This section collects mean nearest-neighbour distance and surface energy for 9 films that contain niobium. The values are results of PET-OMAD-S calculations carried out with UPET 0.3.1.

```
crystal          crystal structure    film  mean nearest-neighbour distance (Å)  surface energy (J/m²)
LaNbO4(001)                 I4_1/a   5.7 Å                               1.9445                   0.34
NbWSi2Ge2(010)                  Cm   6.6 Å                               2.5825                   2.33
NbMo5(010)                    Cmmm   8.9 Å                               2.6535                   2.85
Ti2NbN3(110)                I4/mmm   4.3 Å                               2.0766                   1.17
Ta2NbGe6(001)                 C222  13.5 Å                               2.6330                   1.76
NbSiGeC(11-20)                P3m1   7.3 Å                               2.0969                   1.08
HfTa2Nb2C5(010)                 Cm   6.7 Å                               2.1698                   1.67
TaNb3(110)                   Fm-3m  11.7 Å                               2.7730                   2.19
Ta2NbC3(001)                I4/mmm  13.3 Å                               2.1665                   1.55
```

At the upper end of the surface energy column stands NbMo5(010) with 2.85 J/m². At the lower end stands LaNbO4(001) with 0.34 J/m². The surface energy and the mean nearest-neighbour distance tend to rise together: a higher surface energy usually comes with a larger mean nearest-neighbour distance. Not every pair follows the rule. For NbWSi2Ge2(010) the surface energy is 2.33 J/m² and for Ta2NbGe6(001) it is 1.76 J/m², yet the mean nearest-neighbour distance of NbWSi2Ge2(010) (2.5825 Å) is smaller than that of Ta2NbGe6(001) (2.6330 Å).